Computed band gaps for crystals of three elements

The table below lists the band gaps of 11 crystals of three elements, calculated with PBE0 in VASP. Structural relaxation preceded the calculations and was carried out with r2SCAN+D3(BJ). Unlike the other columns, the mean atomic mass is derived from the formula rather than from the calculations.

```
crystal  structure  mean atomic mass (u)  band gap (eV)
MgTiO3        P4mm                    24           5.43
GaB5N6       P-62m                    17           5.91
AlB5N6       P-62m                    14           5.92
ScHO2         R-3m                    19           6.53
InB5N6       P-62m                    21           5.25
CuSiO3        Pmma                    28           4.53
ZrSnS4        P2/m                    56           1.46
NbCl3O    P4_2/mnm                    43           4.39
CuAs2O4   P4_2/mbc                    40           4.35
ScHO2         Pnma                    19           7.30
AlB3N4        Imm2                    14           5.01
```

The largest band gap belongs to ScHO2 (Pnma) (7.30 eV), the smallest to ZrSnS4 (1.46 eV). There is a general tendency for the band gap to be smaller when the mean atomic mass is higher. Compared with AlB3N4, ScHO2 (R-3m) has a higher mean atomic mass (19 u versus 14 u) but a larger band gap (6.53 eV versus 5.01 eV), contrary to the general pattern. A further exception is ScHO2 (Pnma), whose mean atomic mass of 19 u is higher than the 14 u of AlB5N6, yet whose band gap of 7.30 eV is larger than that of AlB5N6 (5.92 eV).